### Calculated band gap and volume per atom for crystals that contain boron

This table collects 7 crystals that contain boron. Their band gap and volume per atom were calculated with the unnamed code at the rVV10 level. The mean atomic mass is not a calculated result. It follows directly from the formula.

```
crystal   structure  mean atomic mass (u)  band gap (eV)  volume per atom (Å³)
AlB5N6        P-6m2                 13.76           3.14                10.112
B6PN5           R32                 13.82           1.82                10.518
B2AsN          C2/m                 27.64           0.00                11.302
InB5N6        P-6m2                 21.08           0.00                11.646
GaB3P2N2       Pmm2                 24.01           0.57                14.049
AlB2P3         Amm2                 23.59           0.88                19.109
InB2As3        Fmm2                 60.20           0.00                22.179
```

Looking at band gap and mean atomic mass side by side, most crystals with a larger band gap show a lower mean atomic mass. An example that goes the other way: the band gap of GaB3P2N2 (0.57 eV) is larger than that of InB5N6 (0.00 eV), and still GaB3P2N2 has a higher mean atomic mass, 24.01 u compared with 21.08 u.